Calculated values only: electron affinity, ionisation energy and band gap of 15 films that contain oxygen, obtained with Quantum ESPRESSO 7.5 at the PBEsol level.

| crystal | crystal structure | film | electron affinity (eV) | ionisation energy (eV) | band gap (eV) |
|---|---|---|---|---|---|
| Rh2O3(0001) | R-3c | 6.9 Å | 4.63 | 4.906 | 0.3 |
| CO2(001) | P4_12_12 | 5.6 Å | 3.65 | 9.024 | 5.4 |
| HfO2(100) | I4_1/amd | 4.0 Å | 2.84 | 7.152 | 4.3 |
| SiCO4(110) | C222_1 | 13.3 Å | 5.72 | 8.606 | 2.9 |
| TaBiO4(110) | I4_1/amd | 10.5 Å | 4.36 | 7.409 | 3.1 |
| Nb2SeCO2(100) | P2_1 | 5.4 Å | 4.23 | 5.229 | 1.0 |
| BeO(11-20) | wurtzite | 4.0 Å | 1.68 | 6.956 | 5.3 |
| SnSiO4(010) | P2_1/c | 6.8 Å | 5.83 | 7.887 | 2.1 |
| ZrHfO4(010) | – | 10 Å, O at the surface | 3.66 | 7.103 | 3.4 |
| Pb3O4(100) | Pbam | 17.0 Å | 4.89 | 6.029 | 1.1 |
| NaNbO3(10-11) | R-3 | 4.4 Å | 2.63 | 6.525 | 3.9 |
| MgZnCd2O4(11-20) | P3m1 | 6.8 Å | 4.69 | 5.650 | 1.0 |
| In2O3(0001) | – | 10 Å, In at the surface | 5.16 | 6.581 | 1.4 |
| Ti4SO7(100) | – | 12 Å, S at the surface | 5.44 | 6.934 | 1.5 |
| Ba2SO(11-20) | R-3m | 6.2 Å | 2.00 | 3.608 | 1.6 |

At 5.4 eV, the band gap of CO2(001) is the largest in the set, while Rh2O3(0001) sits at the bottom with 0.3 eV. Crystals with a larger band gap mostly have a higher ionisation energy as well, though not in every case. Compare BeO(11-20) with SiCO4(110). The band gap of BeO(11-20) is 5.3 eV, that of SiCO4(110) 2.9 eV, and yet the ionisation energy of BeO(11-20) (6.956 eV) is lower than that of SiCO4(110) (8.606 eV).